**Calculated values: Fermi velocity and mean nearest-neighbour distance of crystals of space group I4/mmm**

The following table gives calculated Fermi velocity and mean nearest-neighbour distance for 15 crystals of space group I4/mmm. The calculations used optB86b-vdW as implemented in VASP.

| crystal | mean Fermi velocity (×10⁵ m/s) | mean nearest-neighbour distance (Å) |
|---|---|---|
| In | 14.7 | 3.315 |
| AgAu3 | 12.2 | 2.904 |
| Si2Sn | 11.9 | 2.686 |
| Cu3Ag | 11.0 | 2.646 |
| Pt2Si | 10.6 | 2.481 |
| ScAu2 | 5.7 | 2.864 |
| TaPt2 | 5.1 | 2.747 |
| ScAg2 | 5.1 | 2.896 |
| ScCu2 | 5.0 | 2.669 |
| WGe2 | 4.6 | 2.689 |
| TiGe2 | 4.2 | 2.748 |
| Hf2Cu | 3.9 | 2.822 |
| TaAl3 | 3.2 | 2.747 |
| AgPd3 | 2.4 | 2.771 |
| Pt2Mo | 2.3 | 2.741 |

Knowing the mean nearest-neighbour distance of one of these crystals gives little indication of its Fermi velocity. The mean nearest-neighbour distance is largest for In, with 3.315 Å, and smallest for Pt2Si, with 2.481 Å. The mean nearest-neighbour distance follows no steady trend down the group in the series ScCu2 2.669 Å, ScAg2 2.896 Å, ScAu2 2.864 Å.